### Calculated Debye temperature, minimum direct gap and elastic constant C11 for crystals that contain mercury

Below you'll find 9 crystals that contain mercury with their Debye temperature, minimum direct gap and elastic constant C11. These are calculated values. The method was PBEsol, run in VASP 6.6.1.

```
crystal     structure  elastic Debye temperature (K)  minimum direct gap (eV)  C11 (GPa)
LiGaHg2Te4        I-4                         150.95                    0.494      46.34
K4HgAs2          R-3m                         156.87                    0.815      28.85
Zn2HgTe3       P6_3mc                         182.63                    0.253      71.85
In2HgSe4          I-4                         169.51                    0.510      39.77
Ag2HgI4         P-42m                         101.62                    0.973      20.03
Zn3Hg2Te5       I-4m2                         179.45                    0.195      76.37
Cd3HgTe4        P-4m2                         153.45                    0.240      64.83
MgZnHgTe3        P3m1                         168.27                    0.426      64.78
HgAl2Se4          I-4                         219.34                    1.457      53.24
```

HgAl2Se4 comes out with the largest minimum direct gap, 1.457 eV. At the other end is Zn3Hg2Te5, with 0.195 eV. Elastic constant C11 and minimum direct gap mostly move in opposite directions. Where the elastic constant C11 is higher, the minimum direct gap is usually smaller. HgAl2Se4 is one case that doesn't fit. Its elastic constant C11 of 53.24 GPa is higher than the 28.85 GPa of K4HgAs2. Its minimum direct gap of 1.457 eV is larger than the 0.815 eV of K4HgAs2. 5 crystals in the table contain tellurium. Their mean minimum direct gap is 0.322 eV, against 0.939 eV for the others.